Calculated density of states near the Fermi level and maximum shift of a host atom for germanium interstitials

For 6 germanium interstitials, the table gives the density of states near the Fermi level and maximum shift of a host atom as calculated with PBEsol in VASP 6.6.1.

```
crystal   crystal structure                             defect  DOS within 0.4 eV of the Fermi level (states/eV per atom)  max. shift of a host atom (Å)
SiGe3Sn2               P3m1  Ge interstitial, cell of 25 atoms                                                      0.223                            1.8
Si4GeC3               P-43m  Ge interstitial, cell of 33 atoms                                                      0.102                            1.7
SnGeSiC                 R3m  Ge interstitial, cell of 29 atoms                                                      0.126                            0.8
Hf2Ge                I4/mcm  Ge interstitial, cell of 25 atoms                                                      0.473                            0.6
TiGeSb               P4/nmm  Ge interstitial, cell of 25 atoms                                                      0.375                            0.5
Ti5Ge3             P6_3/mcm  Ge interstitial, cell of 33 atoms                                                      0.674                            0.2
```

The density of states near the Fermi level ranges from 0.102 states/eV per atom for the Ge interstitial in Si4GeC3 to 0.674 states/eV per atom for the Ge interstitial in Ti5Ge3. Maximum shift of a host atom and density of states near the Fermi level mostly run opposite: a larger maximum shift of a host atom usually comes with a lower density of states near the Fermi level. One exception is the Ge interstitial in SiGe3Sn2 compared with the Ge interstitial in Si4GeC3: a larger maximum shift of a host atom (1.8 Å against 1.7 Å), but a higher density of states near the Fermi level (0.223 states/eV per atom against 0.102 states/eV per atom). The density of states near the Fermi level averages 0.150 states/eV per atom among the 3 crystals that contain silicon and 0.507 states/eV per atom among the rest.